# Table of band gaps for crystals of space group P3m1

Here are calculated band gaps for 18 crystals of space group P3m1. The calculations were done with G0W0@PBE in ABINIT 10.8.3. All structures come from an earlier relaxation with PBEsol. Mean atomic masses are not from the calculations but from the formulas.

```
crystal   mean atomic mass (u)  band gap (eV)
LaScO3                   46.37          5.300
YAlO3                    32.78          4.499
YInO3                    50.34          3.162
YAl2N3                   30.82          3.006
MgZn2O3                  33.84          2.646
ScAlGaN3                 30.61          2.500
Ba2SbI                  130.83          2.415
Zn3SeS2                  56.54          2.412
CaZn2O3                  36.47          2.329
AlBPN                    20.69          2.120
Sc2CS                    33.50          2.075
ZnSiN2                   30.37          1.749
GaBPN                    31.38          1.455
YGaP2                    55.14          1.280
CaMg2BiP                 65.73          1.177
AlBP2                    24.93          1.103
YScAlN3                  33.81          1.007
SrAlSiH                  35.92          0.978
```

Band gap ranges from 0.978 eV for SrAlSiH up to 5.300 eV for LaScO3. I looked for a link between band gap and mean atomic mass here and did not find a clear one. Averaged over the 5 crystals that contain oxygen, the band gap is 3.587 eV, against 1.791 eV for the rest. Ba2SbI and Zn3SeS2 have nearly the same band gap (2.415 eV and 2.412 eV), but clearly different mean atomic masses (130.83 u and 56.54 u).

Calculations of this kind don't show whether all of these crystals can be made. Some of them exist only on paper.